For 9 crystals that contain tungsten, the formation energy and volume per atom were calculated with PBE+D3(BJ) in VASP. The results are given in the following table. The mean atomic mass listed in the table is obtained from the formula and not from the calculations.

| crystal | mean atomic mass (u) | formation energy (eV/atom) | volume per atom (Å³) |
|---|---|---|---|
| TaW3Te5Se3 (Pm) | 133.9 | −0.29 | 23.1 |
| W3SnSe8 (Pmm2) | 108.5 | −0.31 | 21.4 |
| VWSe2N2 (P4/mmm) | 70.1 | −0.39 | 14.0 |
| WMo3Te4Se4 (P3m1) | 108.2 | −0.41 | 21.9 |
| ReWMo2Se8 (Pmm2) | 99.5 | −0.51 | 19.7 |
| WMoTeSe2S (Pm) | 99.6 | −0.57 | 20.5 |
| W3MoTeSe4S3 (Pm) | 98.9 | −0.66 | 19.4 |
| W3SnS8 (P-6m2) | 77.2 | −0.68 | 18.4 |
| Nb2W2Se7S (Pm) | 94.9 | −0.74 | 20.2 |

At 23.1 Å³, the volume per atom of TaW3Te5Se3 is the largest in this set. That of VWSe2N2, at 14.0 Å³, is the smallest. As a rule, though not without exceptions, the crystals with the larger volume per atom are also those with the higher mean atomic mass. This does not hold for WMo3Te4Se4 and W3SnSe8. The volume per atom is 21.9 Å³ for WMo3Te4Se4 and 21.4 Å³ for W3SnSe8, whereas the mean atomic mass is 108.2 u for WMo3Te4Se4 and 108.5 u for W3SnSe8, so that the mean atomic mass of WMo3Te4Se4 is lower. The 4 crystals that contain tellurium have a mean volume per atom of 21.2 Å³, compared with 18.7 Å³ for the remaining crystals.